For 10 crystals that contain oxygen, the bulk modulus and mean nearest-neighbour distance were calculated with PET-OMat-S using UPET 0.3.1, and the results are collected in the table below.

<table>
<tr><th>crystal</th><th>bulk modulus (GPa)</th><th>mean nearest-neighbour distance (Å)</th></tr>
<tr><td>Ba2LaVO6 (I4/m)</td><td>122.7</td><td>2.15</td></tr>
<tr><td>KScTi2O6 (P4/mmm)</td><td>173.9</td><td>2.08</td></tr>
<tr><td>TaV4CrO12 (Cmmm)</td><td>216.6</td><td>1.94</td></tr>
<tr><td>CuPdO2 (R-3m)</td><td>151.6</td><td>1.97</td></tr>
<tr><td>NaNiO2 (C2/m)</td><td>98.3</td><td>2.03</td></tr>
<tr><td>IrWO5 (Amm2)</td><td>193.0</td><td>1.92</td></tr>
<tr><td>NaLiZr4O8 (F-43m)</td><td>99.5</td><td>2.17</td></tr>
<tr><td>Li2IrMoO6 (R-3)</td><td>153.7</td><td>1.95</td></tr>
<tr><td>Mg4CdO5 (Cm)</td><td>107.7</td><td>2.01</td></tr>
<tr><td>MnZn5O6 (P3m1)</td><td>123.0</td><td>2.01</td></tr>
</table>

The bulk modulus and the mean nearest-neighbour distance broadly move in opposite directions. A crystal with a higher bulk modulus will usually have a smaller mean nearest-neighbour distance, though not always. KScTi2O6 and Mg4CdO5 go against this tendency. The bulk modulus is higher for KScTi2O6 (173.9 GPa) than for Mg4CdO5 (107.7 GPa), whereas the mean nearest-neighbour distance of KScTi2O6, 2.08 Å, is larger than that of Mg4CdO5, 2.01 Å. The same is true of Ba2LaVO6 and NaNiO2. With a bulk modulus of 122.7 GPa, Ba2LaVO6 sits above NaNiO2 at 98.3 GPa, yet the mean nearest-neighbour distance of Ba2LaVO6 (2.15 Å) is larger than that of NaNiO2 (2.03 Å). At the top of the range for bulk modulus is TaV4CrO12, with 216.6 GPa. At the bottom is NaNiO2, with 98.3 GPa.